Listed below are 8 point defects in crystals that contain selenium together with their distance to the site's neighbours and change in volume per atom, as calculated with PBE+D4 using CP2K 2026.2.

```
crystal,crystal structure,defect,mean distance to neighbours (Å),change in volume (%)
HgCdSe2,P3m1,"S-doped, cell of 36 atoms",2.57,-0.73
Cd5Te4Se,R3m,25% Sb,2.84,-0.41
Se,P3_121,"Bi-doped, +3% biaxial strain in the (0001) plane, cell of 27 atoms",2.77,0.20
Bi4Se3,R-3m,"Br-doped, +0.8% biaxial strain in the (0001) plane, cell of 28 atoms",3.20,0.52
Zn2TeSe,Pm,"Br-doped, cell of 24 atoms",2.71,1.04
GaIn3Se4,P3m1,"Te-doped, cell of 32 atoms",2.81,1.40
Te4Se5,P1,25% I,3.13,3.50
Cd4SeS3,P3m1,25% In,2.62,4.41
```

Of all entries, Br-doped Bi4Se3 shows the largest distance to the site's neighbours and S-doped HgCdSe2 the smallest, with values of 3.20 Å and 2.57 Å. The change in volume per atom and the distance to the site's neighbours show no clear relation in this table. The 3 crystals that contain cadmium have a mean distance to the site's neighbours of 2.68 Å, while the others average 2.92 Å.